## Table of band gaps for crystals that contain calcium

Listed here are band gaps for 6 crystals that contain calcium. The values were obtained from calculations with RPBE in Quantum ESPRESSO 7.5. Before these calculations, the structures were relaxed with r2SCAN. The mean atomic mass was obtained from the formula, not from the calculations.

| crystal | mean atomic mass (u) | band gap (eV) |
|---|---|---|
| Ca4Bi2O (I4/mmm) | 84.9 | 0.860 |
| Ca4BiSbO (Cmcm) | 72.4 | 0.907 |
| Ca4Sb2O (I4/mmm) | 60.0 | 0.973 |
| Sr2CaMoO6 (Fm-3m) | 40.7 | 2.170 |
| BaSrCaMoO6 (F-43m) | 45.7 | 2.192 |
| Ba2CaMoO6 (Fm-3m) | 50.7 | 2.213 |

Crystals with a higher mean atomic mass mostly have a smaller band gap. An exception is seen for Ba2CaMoO6 and Sr2CaMoO6: Ba2CaMoO6 has the higher mean atomic mass of the two (50.7 u against 40.7 u), yet its band gap is larger (2.213 eV against 2.170 eV).

The 3 crystals that contain molybdenum have a mean band gap of 2.192 eV, against 0.913 eV for the remaining crystals. Of the listed crystals, Ba2CaMoO6 has the largest band gap, at 2.213 eV, and Ca4Bi2O the smallest, at 0.860 eV.